Density, formation energy and lattice parameter a, calculated for crystals of space group R3m that contain tellurium

Calculated values of density, formation energy and lattice parameter a are given for 14 crystals of space group R3m that contain tellurium. The calculations used WC in SIESTA. Mean atomic masses are given for reference and follow from the formulae.

| crystal | density (g/cm³) | formation energy (eV/atom) | mean atomic mass (u) | a (Å) |
|---|---|---|---|---|
| Cd2Hg5Te7 | 7.1 | -0.20 | 151.5 | 4.6483 |
| Cd3Hg2Te5 | 6.6 | -0.25 | 137.6 | 4.6102 |
| SnPbTeSe | 7.3 | -0.46 | 133.1 | 4.4148 |
| CdHgTeSe | 6.7 | -0.32 | 129.9 | 4.5036 |
| Cd4HgTe4Se | 6.3 | -0.27 | 124.0 | 4.5206 |
| SnPbTeS | 7.0 | -0.45 | 121.4 | 4.3397 |
| AgInTe2 | 5.8 | -0.13 | 119.5 | 4.6217 |
| Zn2Cd3Te5 | 5.7 | -0.29 | 110.6 | 4.4851 |
| Mg2Cd3Te5 | 5.0 | -0.52 | 102.4 | 4.5942 |
| GeTe | 6.2 | -0.12 | 100.1 | 4.2078 |
| ZnCdTeSe | 5.6 | -0.43 | 96.1 | 4.3295 |
| Ge4SnTe4S | 5.9 | -0.19 | 95.2 | 4.1920 |
| MgSnTeSe | 5.4 | -0.72 | 87.4 | 4.2259 |
| Zn2TeS | 5.0 | -0.43 | 72.6 | 4.0800 |

Values of lattice parameter a range from 4.0800 Å for Zn2TeS to 4.6483 Å for Cd2Hg5Te7. As a tendency, a higher mean atomic mass goes with a larger lattice parameter a.

Compare SnPbTeSe with AgInTe2: the mean atomic mass is 133.1 u against 119.5 u, so higher for SnPbTeSe, while the lattice parameter a of SnPbTeSe is smaller, 4.4148 Å against 4.6217 Å. A further exception is SnPbTeS against Mg2Cd3Te5. SnPbTeS has the higher mean atomic mass (121.4 u against 102.4 u), yet its lattice parameter a, at 4.3397 Å, is smaller than the 4.5942 Å of Mg2Cd3Te5. Averaged over the 3 crystals that contain sulfur, the lattice parameter a is 4.2039 Å. The remaining crystals average 4.4692 Å.